The table below lists the minimum optical phonon frequency, formation energy, mean nearest-neighbour distance and shear modulus of 9 crystals of space group C2, all calculated with SevenNet-l3i5 in SevenNet 0.13.0.

```json
[
  {"crystal": "Cu3Au7", "min. optical phonon at Γ (cm⁻¹)": 37.32, "formation energy (eV/atom)": 0.01, "mean nearest-neighbour distance (Å)": 2.706, "shear modulus (GPa)": 23.0},
  {"crystal": "Cu3Si2GeP6", "min. optical phonon at Γ (cm⁻¹)": 68.82, "formation energy (eV/atom)": -0.14, "mean nearest-neighbour distance (Å)": 2.278, "shear modulus (GPa)": 27.6},
  {"crystal": "Ga3In2N5", "min. optical phonon at Γ (cm⁻¹)": 128.58, "formation energy (eV/atom)": -0.25, "mean nearest-neighbour distance (Å)": 2.017, "shear modulus (GPa)": 69.4},
  {"crystal": "Ga3In2As5", "min. optical phonon at Γ (cm⁻¹)": 67.94, "formation energy (eV/atom)": -0.30, "mean nearest-neighbour distance (Å)": 2.532, "shear modulus (GPa)": 26.8},
  {"crystal": "Ga3In2P5", "min. optical phonon at Γ (cm⁻¹)": 83.44, "formation energy (eV/atom)": -0.34, "mean nearest-neighbour distance (Å)": 2.425, "shear modulus (GPa)": 37.6},
  {"crystal": "SiGe3S8", "min. optical phonon at Γ (cm⁻¹)": 34.93, "formation energy (eV/atom)": -0.35, "mean nearest-neighbour distance (Å)": 2.194, "shear modulus (GPa)": 14.6},
  {"crystal": "Al8Cu2PtRu", "min. optical phonon at Γ (cm⁻¹)": 62.59, "formation energy (eV/atom)": -0.47, "mean nearest-neighbour distance (Å)": 2.546, "shear modulus (GPa)": 20.8},
  {"crystal": "TiVSi3Ge", "min. optical phonon at Γ (cm⁻¹)": 125.76, "formation energy (eV/atom)": -0.47, "mean nearest-neighbour distance (Å)": 2.534, "shear modulus (GPa)": 70.8},
  {"crystal": "YSc4AlN6", "min. optical phonon at Γ (cm⁻¹)": 126.26, "formation energy (eV/atom)": -1.69, "mean nearest-neighbour distance (Å)": 2.198, "shear modulus (GPa)": 124.7}
]
```

- There is a general tendency for the shear modulus to be higher where the minimum optical phonon frequency is higher.
- One exception concerns Ga3In2N5 and TiVSi3Ge. The minimum optical phonon frequency is higher for Ga3In2N5 (128.58 cm⁻¹) than for TiVSi3Ge (125.76 cm⁻¹), while the shear modulus of Ga3In2N5, at 69.4 GPa, is lower than that of TiVSi3Ge, at 70.8 GPa.
- The shear modulus decreases steadily along the series Ga3In2N5 69.4 GPa, Ga3In2P5 37.6 GPa, Ga3In2As5 26.8 GPa, in which a single element is swapped for the one below it in the periodic table.
- For the 3 crystals that contain copper, the average shear modulus comes to 23.8 GPa, against 57.3 GPa for the remaining crystals.
- Looking at the shear modulus, the two ends of the range are YSc4AlN6 at 124.7 GPa and SiGe3S8 at 14.6 GPa.